Fermi velocity, minimum optical phonon frequency and volume per atom across crystals of the Cu3Au type

For 17 crystals of the Cu3Au type, the table gives the Fermi velocity, minimum optical phonon frequency and volume per atom as calculated with PBE in CP2K.

```
crystal  mean Fermi velocity (×10⁵ m/s)  min. optical phonon at Γ (cm⁻¹)  volume per atom (Å³)
TiCo3                              2.28                            194.9                11.462
TaAl3                              5.79                            188.9                15.951
Ni3Ge                              1.59                            166.6                11.612
NbRh3                              5.05                            140.1                14.842
Al3Cu                             12.43                            137.2                15.163
NbIr3                              5.93                            130.1                15.032
Zr3Ag                              2.72                            107.7                21.444
NiAg3                              4.80                            105.9                16.243
Cu3Pt                              5.67                            104.7                13.044
NbW3                               3.43                             96.7                16.913
TaMo3                              3.33                             95.8                16.677
YZr3                               3.55                             92.9                24.901
Zn3Au                             13.15                             90.9                15.512
NiAu3                              4.66                             84.1                16.188
ZnAu3                              9.67                             63.3                17.090
InCd3                             12.93                             52.3                24.317
ZrZn3                              4.16                             47.0                16.907
```

In most cases, the crystal with the higher minimum optical phonon frequency has the smaller volume per atom. Compared with Zn3Au, Zr3Ag has a higher minimum optical phonon frequency (107.7 cm⁻¹ against 90.9 cm⁻¹) but a larger volume per atom (21.444 Å³ against 15.512 Å³), contrary to the trend. Separating the 3 crystals that contain zirconium from the rest gives mean values of volume per atom of 21.084 Å³ and 15.718 Å³, respectively. Compared with measurement, PBE usually gives slightly larger volumes and therefore slightly lower densities.